### Films with (001) faces and their electron affinity, surface energy and ionisation energy

Listed here are 13 films with (001) faces with their electron affinity, surface energy and ionisation energy, calculated with r2SCAN in GPAW.

| crystal | crystal structure | film | electron affinity (eV) | surface energy (J/m²) | ionisation energy (eV) |
|---|---|---|---|---|---|
| NaIO4(001) | I4_1/a | 5.9 Å | 5.18 | 0.24 | 8.58 |
| GeO2(001) | P4_12_12 | 9.0 Å | 5.56 | 1.73 | 8.36 |
| SiO2(001) | P4_12_12 | 5.3 Å | 4.12 | 2.18 | 8.26 |
| TaAlO4(001) | P2/c | 9.8 Å | 3.59 | 1.72 | 7.06 |
| NaCl(001) | rock salt | 14.0 Å | 1.12 | 0.20 | 7.04 |
| SiGeO4(001) | P-42_1m | 16.8 Å | 5.00 | 2.78 | 6.64 |
| BaBr2(001) | Pnma | 19.7 Å | 1.61 | 0.25 | 6.51 |
| Rb2CuBr2Cl2(001) | Cmce | 7.1 Å | 5.34 | 0.15 | 6.38 |
| BaTeO3(001) | P2_1/m | 13.5 Å | 2.30 | 0.21 | 5.34 |
| Y2HfO5(001) | Cmcm | 10.8 Å | 1.05 | 1.44 | 4.71 |
| PbSe(001) | rock salt | 9.3 Å | 3.58 | 0.28 | 4.62 |
| BaS(001) | rock salt | 19.3 Å | 1.98 | 0.37 | 4.38 |
| KNaTe(001) | Pnma | 9.2 Å | 1.23 | 0.31 | 3.58 |

Of all entries, SiGeO4(001) has the highest surface energy (2.78 J/m²). Rb2CuBr2Cl2(001) has the lowest (0.15 J/m²). We find no clear link between the ionisation energy and the surface energy here. For the 7 crystals that contain oxygen, the mean surface energy is 1.47 J/m², against 0.26 J/m² for the rest.